**Computed maximum instantaneous d-shell moment, Sommerfeld coefficient and quasiparticle mass enhancement for a set of crystals of space group C2/m**

What follows is a table of maximum instantaneous d-shell moment, Sommerfeld coefficient and quasiparticle mass enhancement for 13 crystals of space group C2/m, computed with w2dynamics 1.1.5 on the bands of Quantum ESPRESSO 7.5 at the PBEsol+DMFT level. The calculations start from crystal structures that had previously been relaxed with PBEsol. The calculations assume a paramagnet at 600 K. The mean atomic mass is included for reference and comes from the formula, not from the calculations.

```
crystal   max. instantaneous moment of a d shell (μB)  Sommerfeld coefficient γ (mJ/(K²·mol of atoms))  mean atomic mass (u)  mass enhancement
Fe3Ni                                             2.3                                            14.65                 56.56              3.25
Mn2NiS4                                           2.2                                             7.50                 42.40              2.71
CoNi5                                             1.8                                            23.30                 58.73              2.52
FeRh2S4                                           1.8                                             3.06                 55.70              1.96
Nb2Co7                                            1.7                                             6.82                 66.48              1.60
CoNi4                                             1.7                                            21.36                 58.74              2.44
Hf2Nb4C3                                          1.7                                             0.86                 84.96              1.05
Nb2Se5                                            1.7                                             0.54                 82.95              1.03
Nb2S5                                             1.6                                             0.11                 49.44              1.03
Ti3Co4Ag                                          1.6                                             2.59                 60.90              1.41
CoCu5                                             1.6                                             4.35                 62.78              2.66
Co4Ni                                             1.6                                            13.02                 58.89              2.11
CoRu5Sn6                                          1.6                                             6.12                106.38              1.92
```

Looking at the quasiparticle mass enhancement and the Sommerfeld coefficient side by side, the two tend to increase together: a larger quasiparticle mass enhancement mostly comes with a larger Sommerfeld coefficient. Set against CoNi4, Mn2NiS4 breaks the pattern: with 2.71 its quasiparticle mass enhancement is larger than the 2.44 of CoNi4, but with 7.50 mJ/(K²·mol of atoms) its Sommerfeld coefficient is smaller than the 21.36 mJ/(K²·mol of atoms) of CoNi4. Taken together, the 4 crystals in the table that contain niobium reach a mean quasiparticle mass enhancement of 1.18, while the others average 2.33.